The following entries cover 16 crystals of space group P-3m1. Their mean nearest-neighbour distance, longitudinal speed of sound and transverse speed of sound are calculated values, obtained with MACE-MPA-0 in MACE. Mean atomic masses are derived from the formulae, not from the calculations.

```
crystal,mean nearest-neighbour distance (Å),longitudinal speed of sound (km/s),transverse speed of sound (km/s),mean atomic mass (u)
CaMg2Ni3H9,1.83,6.26,3.3,18.26
In2Fe9GeC3,2.08,6.49,3.5,56.06
YSc2BiO6,2.13,6.12,3.2,48.38
TiNbN2,2.16,8.98,4.9,42.20
Sr3Ta2NbO9,2.19,6.24,3.2,57.44
Li6NCl3,2.27,5.87,3.5,16.20
Ti2Co3Si4,2.32,6.68,3.2,42.76
CrMoP2,2.37,7.62,4.5,52.47
Fe3Co4Ni2Si3,2.42,6.11,2.6,50.41
MnFe3Co2,2.46,5.86,3.2,56.72
Fe3Co2Ni,2.47,6.02,3.1,57.35
Al3Co2Ir,2.49,6.32,3.5,65.17
VMnAs2,2.50,4.29,2.8,63.93
LaMg2Ge2,2.85,4.25,2.4,66.56
Ta5Nb,2.86,3.95,1.4,166.28
SrCd2Sb2,3.01,3.15,1.6,111.19
```

On the whole, the longitudinal speed of sound is higher where the transverse speed of sound is higher. One exception is Li6NCl3: its transverse speed of sound of 3.5 km/s is higher than the 3.2 km/s of Ti2Co3Si4, but its longitudinal speed of sound, 5.87 km/s, is lower than that of Ti2Co3Si4, 6.68 km/s. A further exception is found in MnFe3Co2 and Fe3Co4Ni2Si3. Although the transverse speed of sound of MnFe3Co2 is higher, at 3.2 km/s compared with 2.6 km/s, its longitudinal speed of sound (5.86 km/s) is lower than that of Fe3Co4Ni2Si3 (6.11 km/s). In this table the highest longitudinal speed of sound belongs to TiNbN2 (8.98 km/s) and the lowest to SrCd2Sb2 (3.15 km/s).

Such calculations leave open whether each of these crystals can be made, and some of them exist only on paper.